The following 13 crystals of three elements are shown with bulk modulus and Poisson's ratio. The calculations used HSE12s and were run in the unnamed plane-wave code.

| crystal | structure | bulk modulus (GPa) | Poisson's ratio |
|---|---|---|---|
| LiCo2Si | Heusler | 198 | 0.1966 |
| TaNbGe | I4/mmm | 193 | 0.3513 |
| Al2NiPt | Heusler | 188 | 0.3731 |
| HfTaGe | I4/mmm | 171 | 0.2912 |
| Sr2Ti2O5 | P4/mmm | 153 | 0.2930 |
| Al2NiCu | Heusler | 147 | 0.2947 |
| Al2NiAg | Heusler | 135 | 0.3534 |
| Ti2Pb2O5 | P4/mmm | 107 | 0.3023 |
| Al3NiAg2 | P4/mmm | 103 | 0.3274 |
| SrIrAs | P6_3/mmc | 92 | 0.3283 |
| LaZnSi | P6_3/mmc | 79 | 0.1887 |
| ScAgS2 | P-42_1m | 74 | 0.2955 |
| YAgS2 | P-42_1m | 70 | 0.2944 |

At 0.3731, the Poisson's ratio of Al2NiPt is the highest here. The Poisson's ratio of LaZnSi, 0.1887, is the lowest. In this table, the bulk modulus does not clearly track the Poisson's ratio. Crystals that contain aluminium, 4 of them, have a mean Poisson's ratio of 0.3372. The remaining ones have a mean of 0.2824.